For 14 crystals of two elements, the Young's modulus, Debye temperature and bulk modulus were calculated with PET-OMAD-S using UPET 0.3.1, and the results are collected in the table.

```
crystal,Young's modulus (GPa),elastic Debye temperature (K),bulk modulus (GPa)
Cr2B (I4/mcm),422.80,782.6,266.7
ScS (rock salt),147.67,507.3,105.0
Cr3Mo (Fm-3m),245.18,474.9,251.4
CrMo (CsCl type),242.92,441.7,256.2
Al3Pd5 (Cmmm),177.38,376.4,167.2
CdS (rock salt),93.14,298.8,77.1
CaSi2 (P4_132),37.63,281.1,64.7
LiSb (P4/mmm),39.43,206.2,40.0
CaBr2 (Pnnm),25.87,178.2,20.3
Au3Rh (Cu3Au type),87.05,174.9,188.0
ZrTa2 (Fmmm),63.10,164.0,135.1
LaHg3 (Cu3Au type),39.18,124.4,48.0
LaAu (CsCl type),32.98,118.5,74.0
In4Au (Ccce),20.32,103.7,54.8
```

- The Debye temperature ranged from 103.7 K for In4Au to 782.6 K for Cr2B, so these two crystals had the lowest and the highest Debye temperature in the set.
- Across the table, the Debye temperature was generally higher for crystals whose Young's modulus was higher.
- Against this tendency, Au3Rh had a higher Young's modulus than CaSi2 (87.05 GPa against 37.63 GPa) but a Debye temperature that was lower (174.9 K against 281.1 K).
- We compared the 3 crystals that contain chromium with the rest: their mean Debye temperature was 566.4 K, compared with 230.3 K for the others.